In the table, 14 crystals that contain indium appear with their formation energy and mean nearest-neighbour distance. Each value was calculated with r2SCAN in the unnamed code.

| crystal | structure | formation energy (eV/atom) | mean nearest-neighbour distance (Å) |
|---|---|---|---|
| Zr3InN4 | Pm-3m | −1.319 | 2.3122 |
| InBiS2 | P2_1/m | −0.561 | 2.6507 |
| Ca2In3As3 | P4mm | −0.521 | 2.9639 |
| InPd6Sn | Fm-3m | −0.496 | 2.8282 |
| Al3In3Sb2AsP3 | Amm2 | −0.400 | 2.5087 |
| InTl3S4 | I422 | −0.288 | 2.7745 |
| InSbS4 | Cmmm | −0.242 | 2.5322 |
| In4CuAu | P4/mmm | −0.190 | 2.7571 |
| Ti3In | P6_3/mmc | −0.189 | 2.9279 |
| GaIn5N6 | P31m | −0.176 | 2.0702 |
| In8Ag3Au | Pm-3m | −0.117 | 2.8541 |
| In6PN5 | P31m | −0.083 | 2.1916 |
| Ta2InMo | Heusler | 0.198 | 2.8571 |
| ThIn4C4 | I4/m | 0.582 | 2.2808 |

The mean nearest-neighbour distance was largest for Ca2In3As3 and smallest for GaIn5N6, with values of 2.9639 Å and 2.0702 Å. Sorting the crystals by mean nearest-neighbour distance left their formation energy values in no recognisable order. A useful comparison was that of Zr3InN4 with ThIn4C4. Their mean nearest-neighbour distances of 2.3122 Å and 2.2808 Å were almost equal, while their formation energies of −1.319 eV/atom and 0.582 eV/atom were not.